This table holds calculated density, formation energy and mean nearest-neighbour distance for 19 crystals that contain copper. The calculations used PBE as implemented in GPAW.

```
crystal     structure  density (g/cm³)  formation energy (eV/atom)  mean nearest-neighbour distance (Å)
K2FeCuBr6      P4/mmm             3.88                      -0.990                                2.782
CuP2           P2_1/c             4.23                      -0.139                                2.236
GaCuSeS          Ama2             4.79                      -0.489                                2.357
CuAgF4         P2_1/c             4.86                      -1.292                                1.919
Cs2CuAsI6       Fm-3m             4.93                      -0.835                                3.133
Cu2IF          Pmc2_1             5.05                      -0.575                                2.205
AlGaCu2Te4        I-4             5.41                      -0.323                                2.616
Cu2HgI4         I-42m             5.61                      -0.357                                2.684
Al4NiCu2Ag       Pmmm             6.00                      -0.233                                2.585
InTlCu2Se4        I-4             6.08                      -0.344                                2.508
TiAlCoCu         P4mm             6.22                      -0.353                                2.526
CuAs2            Pnnm             6.40                       0.082                                2.470
VAlCoCu          P4mm             6.68                      -0.211                                2.502
LaCu2Ge2       I4/mmm             7.38                      -0.560                                2.639
YCu5           P6/mmm             7.43                      -0.203                                2.583
Cu2Ge          P4/nmm             7.82                       0.048                                2.496
InCu2Ag         P-6m2             7.84                       0.179                                2.571
Co3Cu3Sn2        R-3m             9.10                       0.114                                2.564
CuAuSnSb         P3m1             9.52                      -0.086                                2.731
```

In this set, the density is no guide to the mean nearest-neighbour distance. The density of CuAgF4 and of Cs2CuAsI6 is almost equal, 4.86 g/cm³ against 4.93 g/cm³. The mean nearest-neighbour distance is not: 1.919 Å against 3.133 Å. Range of the mean nearest-neighbour distance: from 1.919 Å for CuAgF4 to 3.133 Å for Cs2CuAsI6.